Films with (010) faces compared by mean nearest-neighbour distance and minimum direct gap

What this table holds is the mean nearest-neighbour distance and minimum direct gap of 18 films with (010) faces. None of it is measured: every value comes from PBEsol calculations run in GPAW 26.7.0.

```
crystal         crystal structure                               film  mean nearest-neighbour distance (Å)  minimum direct gap (eV)
AlGaS3(010)                    Cm                              7.2 Å                                 2.27                    1.396
Ge5Te3S2(010)                  Cm                              8.0 Å                                 2.58                    0.767
Cd2SnO4(010)                 Pbam                             14.9 Å                                 2.11                    0.563
LiC(010)                     Immm                             21.7 Å                                 1.72                    2.659
TaVO5(010)                 P2_1/m                              5.6 Å                                 1.77                    2.232
Au2O3(010)                   Fdd2                             12.8 Å                                 2.00                    0.284
NbVO5(010)                     Cm                              5.6 Å                                 1.73                    1.868
ZnCdSe2(010)               Pmc2_1                              7.2 Å                                 2.48                    1.596
Ge4Te2SeS(010)                 Cm                              8.0 Å                                 2.57                    0.675
ZnCdHgTe3(010)               Imm2                              6.7 Å                                 2.69                    1.219
SiGe3Br(010)                    –  13 Å, H-capped, Br at the surface                                 2.37                    0.158
Cd5Te4Se(010)                 R3m                              6.8 Å                                 2.71                    1.467
TlBiCl4(010)                 Cmmm                             20.2 Å                                 2.77                    1.710
CsBaI3(010)                  Pnma                             10.5 Å                                 3.42                    3.621
Rb2S(010)                    Pnma                              7.6 Å                                 3.11                    1.471
AlGa2InS6(010)                 Cm                              7.4 Å                                 2.28                    0.706
InI(010)                     Cmcm                             18.7 Å                                 3.20                    1.226
Pb2TeSe(010)                    –             8 Å, Se at the surface                                 3.00                    0.445
```

As far as this table goes, the mean nearest-neighbour distance and the minimum direct gap have no clear connection. The mean minimum direct gap is 0.533 eV for the 3 crystals that contain germanium and 1.498 eV for all the rest. Of all the crystals here, the minimum direct gap is largest for CsBaI3(010) (3.621 eV) and smallest for SiGe3Br(010) (0.158 eV).